Point defects in crystals that contain oxygen and their maximum atomic spin moment and maximum gap near the Fermi level

The table below lists the maximum atomic spin moment and maximum gap near the Fermi level of 12 point defects in crystals that contain oxygen, calculated with PBE in CP2K. The structures used here come from an earlier relaxation with r2SCAN, a different method.

```
crystal     crystal structure                                      defect  max. spin moment of an atom (μB)  max. gap near the Fermi level (eV)
InGaZnO4                  R3m                  Hg-doped, cell of 28 atoms                              0.26                                 0.3
CsAuO                  I4/mmm                                       25% F                              0.28                                 0.8
ScAl2BiO6                  R3                  Sn-doped, cell of 40 atoms                              0.59                                 1.3
Ag2ReTcO8                 I-4  Ag vacancy (site 1 of 2), cell of 23 atoms                              0.21                                 1.9
Sc2AlGaO6                  Cm                  Cl-doped, cell of 40 atoms                              0.47                                 2.4
YTaO4                    P2/c                                     6.25% N                              0.72                                 2.6
Mg2SiO4                 P-3m1                   F-doped, cell of 42 atoms                              1.02                                 2.9
RbLuO2                   R-3m            H interstitial, cell of 29 atoms                              0.25                                 2.9
ScSbO4                    I-4                  Cd-doped, cell of 48 atoms                              0.20                                 3.2
ZrHfGe2O8                 I-4            F interstitial, cell of 25 atoms                              0.30                                 3.4
K2MoO4                 spinel                                       25% V                              0.29                                 3.9
Na3LiAl4O8                 C2  Na vacancy (site 2 of 2), cell of 31 atoms                              0.15                                 4.0
```

F-doped Mg2SiO4 has the largest maximum atomic spin moment, 1.02 μB, and the Na vacancy in Na3LiAl4O8 the smallest, 0.15 μB. There is no clear tendency between maximum gap near the Fermi level and maximum atomic spin moment among these crystals.